What follows are calculated effective electron mass, minimum optical phonon frequency, elastic constant C33 and maximum zone-centre phonon frequency without LO shift for 12 crystals of space group I-4. I did the calculations in the unnamed plane-wave code at the PBEsol level.

| crystal | electron mass (mₑ) | min. optical phonon at Γ (cm⁻¹) | C33 (GPa) | max. phonon at Γ, no LO shift (cm⁻¹) |
|---|---|---|---|---|
| SiGe5N8 | 0.254 | 153 | 287.4 | 865 |
| MgZn4O5 | 0.190 | 130 | 165.2 | 539 |
| Zn2SiSnP4 | 0.388 | 89 | 123.0 | 456 |
| Al2CuAgS4 | 0.205 | 54 | 107.2 | 446 |
| GaAg2BS4 | 0.193 | 33 | 101.3 | 613 |
| BeAg2GeS4 | 0.197 | 36 | 88.5 | 526 |
| BeAg2SnSe4 | 0.064 | 27 | 70.7 | 471 |
| LiIn2AgS4 | 0.182 | 52 | 63.0 | 361 |
| GaAuSnS4 | 0.144 | 26 | 58.4 | 346 |
| NbInS4 | 0.535 | 63 | 34.0 | 418 |
| HfSnS4 | 0.607 | 62 | 28.7 | 375 |
| CaGaInTe4 | 0.220 | 52 | 20.1 | 208 |

SiGe5N8 comes out on top in elastic constant C33 at 287.4 GPa, while CaGaInTe4 sits at the bottom with 20.1 GPa. Where the maximum zone-centre phonon frequency without LO shift is higher, the elastic constant C33 is mostly higher as well.

An exception I noticed is GaAg2BS4: its maximum zone-centre phonon frequency without LO shift of 613 cm⁻¹ is above the 456 cm⁻¹ of Zn2SiSnP4, but its elastic constant C33, 101.3 GPa, is lower than the 123.0 GPa I get for Zn2SiSnP4. Split by whether they contain indium, the crystals give mean elastic constants C33 of 39.0 GPa (those 3) and 114.5 GPa (the rest).